Using CP2K 2026.2 and LDA, the transverse speed of sound, elastic constant C44 and volume per atom were calculated for 14 crystals of two elements, as listed in the table below.

```
crystal     structure  transverse speed of sound (km/s)  C44 (GPa)  volume per atom (Å³)
CoGe2        fluorite                             2.278      41.97                 14.16
InN          wurtzite                             2.837      49.40                 15.27
SiGe        rock salt                             2.573      17.32                 17.01
GaP       zinc blende                             3.647      71.38                 19.71
AlP       zinc blende                             4.529      64.01                 20.00
SiGe             R-3m                             3.897      55.55                 20.60
Si7Sn3            R3m                             3.570      45.02                 23.25
SiSe2          P3_221                             1.668      21.40                 23.99
YSn3       Cu3Au type                             1.710      33.71                 24.29
Sn3P4          P6_3/m                             1.896      14.42                 27.86
LaAs        rock salt                             2.708      31.40                 28.03
GePb2        fluorite                             0.686       2.67                 28.33
PbTe        rock salt                             1.895      17.54                 32.04
Ca2Sn    antifluorite                             2.632      19.94                 33.80
```

GaP has the highest elastic constant C44 in the table, at 71.38 GPa, and GePb2 the lowest, at 2.67 GPa. Crystals with a higher transverse speed of sound mostly have a higher elastic constant C44 as well. It does not hold for SiGe (rock salt) and YSn3. Here the crystal with the higher transverse speed of sound, SiGe (rock salt) (2.573 km/s against 1.710 km/s), is also the one whose elastic constant C44 is lower (17.32 GPa against 33.71 GPa). For the 3 crystals that contain phosphorus, the mean elastic constant C44 is 49.94 GPa, while the other crystals average 30.54 GPa.